Crystals of space group P6_3/mcm: density and mean nearest-neighbour distance

The table holds calculated density and mean nearest-neighbour distance for 11 crystals of space group P6_3/mcm. All runs used PET-MAD-S 1.6 in UPET 0.3.1.

| crystal | density (g/cm³) | mean nearest-neighbour distance (Å) |
|---|---|---|
| Hf5Ga3 | 11.7 | 2.77 |
| Ti3W2Si3 | 8.2 | 2.54 |
| Na2CO3 | 2.7 | 1.66 |
| Hf5CuSn3 | 12.0 | 2.80 |
| Zr5ZnPb3 | 9.5 | 2.89 |
| Zr5CdPb3 | 9.6 | 2.97 |
| K2CO3 | 2.6 | 1.78 |
| Ti3Nb2Al3 | 4.9 | 2.67 |
| Mg5Hg3 | 7.0 | 2.83 |
| Hf5Si3 | 11.1 | 2.71 |
| Li2CO3 | 2.5 | 1.57 |

For mean nearest-neighbour distance, the range runs from 1.57 Å for Li2CO3 up to 2.97 Å for Zr5CdPb3. Crystals with a larger mean nearest-neighbour distance mostly have a higher density as well, though not in every case. Zr5ZnPb3 and Hf5Ga3 do not fit the tendency. With 2.89 Å against 2.77 Å, Zr5ZnPb3 has the larger mean nearest-neighbour distance, while its density of 9.5 g/cm³ is lower than the 11.7 g/cm³ of Hf5Ga3. The series Li2CO3 1.57 Å, Na2CO3 1.66 Å, K2CO3 1.78 Å varies a single element down its group. The mean nearest-neighbour distance rises throughout. Hf5CuSn3 and Mg5Hg3 share almost the same mean nearest-neighbour distance, at 2.80 Å and 2.83 Å, but their density differs, 12.0 g/cm³ for Hf5CuSn3 and 7.0 g/cm³ for Mg5Hg3.